We start from 13 crystals that contain selenium. For each of them the table gives the mean nearest-neighbour distance, refractive index at 193 nm and formation energy, calculated at the rev-vdW-DF2 level with VASP 6.6.1.

```
crystal      structure  mean nearest-neighbour distance (Å)  refractive index at 193 nm  formation energy (eV/atom)
Sc3SbTe4Se2         Pm                               2.8053                        1.57                      -1.080
TiSe5             Cmcm                               2.5221                        1.13                      -0.587
TiSn3Se7S           Pm                               2.6376                        1.10                      -0.532
SnSe              Pnma                               2.7766                        0.91                      -0.473
SiSe2        CdI2 type                               2.4851                        1.73                      -0.323
Bi2TeSe2          R-3m                               2.9684                        1.12                      -0.305
Bi3SbTe4Se2         Pm                               3.0419                        1.52                      -0.270
Ga3SbTe4Se2         Pm                               2.6512                        1.29                      -0.227
Hg4Se3S             Cc                               2.5258                        1.26                      -0.122
Hg4Se3S            P-1                               2.4955                        0.97                      -0.118
Hg4Se3S             Pm                               2.4951                        0.97                      -0.118
SbAs3Te4Se2         Pm                               2.8374                        1.22                      -0.094
ZnGeSe            P3m1                               2.6870                        1.14                      -0.076
```

Sorting the crystals by refractive index at 193 nm does not bring any order into the mean nearest-neighbour distance. The refractive index at 193 nm is highest for SiSe2, at 1.73, and lowest for SnSe, at 0.91.